## Defect formation energy and maximum shift of a host atom of point defects in crystals that contain gallium

The table below gives defect formation energy and maximum shift of a host atom for 17 point defects in crystals that contain gallium, calculated with SevenNet-0 using SevenNet 0.13.0.

```
crystal      crystal structure                                                                                                defect  defect formation energy (eV)  max. shift of a host atom (Å)
Ga2In2As3P                 R3m                                                   In vacancy (next to 3 As and 1 P), cell of 31 atoms                           1.9                           0.41
ScAl2GaO6                   R3                                                                          Ga vacancy, cell of 39 atoms                           8.0                           0.19
AlGaIn2O6                P-6m2                                                   O vacancy (next to 1 Ga and 3 In), cell of 29 atoms                           4.4                           0.27
Ga6AsP5                     Cm                                                            Ga vacancy (site 6 of 6), cell of 35 atoms                           1.7                           0.16
MgAlGaO4                   R3m                                                                   Mg-on-Al antisite, cell of 28 atoms                           1.7                           0.15
Mg2Ga3Ru                  R-3m                                                                   Ga-on-Ru antisite, cell of 24 atoms                           1.8                           0.16
ZrGa3                   I4/mmm                                                                      H interstitial, cell of 33 atoms                           0.8                           0.17
AlGaIn4N6                 P3m1                                                             N vacancy (site 4 of 6), cell of 35 atoms                           1.8                           0.30
Al5GaP6                     Cm                                                            Al vacancy (site 3 of 5), cell of 35 atoms                           3.3                           0.30
Ga2In4As3P3                 Cm                                                             P vacancy (site 3 of 3), cell of 35 atoms                           1.8                           0.53
ScGaCu2O4                P-3m1                                                                          Ga vacancy, cell of 31 atoms                           6.0                           0.24
GaB6As                      C2                                                            B vacancy (site 3 of 12), cell of 31 atoms                           2.2                           0.30
Al4GaSbAs4                 R3m                                                            As vacancy (site 4 of 4), cell of 29 atoms                           2.6                           1.76
GaN                   wurtzite                                                                      H interstitial, cell of 37 atoms                           1.9                           0.20
ZnGa2O4                 spinel                                                                   Zn-on-Ga antisite, cell of 28 atoms                           2.7                           0.10
Ti2GaC                P6_3/mmc                                                                      O interstitial, cell of 33 atoms                          -2.6                           0.38
GaInP2                  Pmn2_1  Ga-on-P antisite (next to 3 Ga and 1 In), −2.25% biaxial strain in the (001) plane, cell of 32 atoms                           1.3                           0.13
```

Of the crystals listed, the As vacancy in Al4GaSbAs4 has the largest maximum shift of a host atom (1.76 Å) and the Zn-on-Ga antisite in ZnGa2O4 the smallest (0.10 Å). Within this set, there is no clear link between defect formation energy and maximum shift of a host atom. On average, the maximum shift of a host atom is 0.63 Å for the 5 crystals that contain arsenic, and 0.22 Å for the rest.

Defect energies in this set are for neutral defects, with atoms exchanged with the pure elements.